Calculated elastic constant C33, maximum zone-centre phonon frequency without LO shift, shear modulus and elastic constant C11 for a set of crystals that contain tungsten

The table below collects the elastic constant C33, maximum zone-centre phonon frequency without LO shift, shear modulus and elastic constant C11 of 10 crystals that contain tungsten, all of which were calculated at the SevenNet-l3i5 level with SevenNet.

| crystal | structure | C33 (GPa) | max. phonon at Γ, no LO shift (cm⁻¹) | shear modulus (GPa) | C11 (GPa) |
|---|---|---|---|---|---|
| W2MoN3 | P-6m2 | 626 | 580 | 98.71 | 521.1 |
| Ta2Co9W | P-3m1 | 438 | 274 | 104.15 | 424.8 |
| Ru4W | I4/m | 351 | 172 | 85.54 | 384.0 |
| WN | wurtzite | 734 | 701 | 73.54 | 379.3 |
| WSiC2 | P3m1 | 463 | 918 | 44.53 | 347.1 |
| Co7W | P4/mmm | 270 | 246 | 94.56 | 282.8 |
| VWGe | I4mm | 159 | 223 | 43.16 | 258.0 |
| Ba2TiWO6 | P4/mmm | 262 | 568 | 70.58 | 248.6 |
| CoPt2W2Si4 | P3m1 | 234 | 439 | 24.56 | 199.3 |
| Al10WMo | P312 | 195 | 339 | 34.10 | 169.7 |

At one end of the range of elastic constants C33 stands WN with 734 GPa, at the other VWGe with 159 GPa. In most of these crystals a higher elastic constant C11 is matched by a higher elastic constant C33, although this holds as a tendency rather than a rule. A counterexample is provided by Ta2Co9W, whose elastic constant C11 is higher than that of WN (424.8 GPa against 379.3 GPa) while its elastic constant C33 is lower (438 GPa against 734 GPa). The comparison of Ru4W with WSiC2 also breaks the pattern: with 384.0 GPa against 347.1 GPa, Ru4W has the higher elastic constant C11 of the two, while its elastic constant C33 (351 GPa) is lower than that of WSiC2 (463 GPa). With almost matching elastic constants C11 of 384.0 GPa and 379.3 GPa, Ru4W and WN nonetheless differ distinctly in elastic constant C33 (351 GPa versus 734 GPa).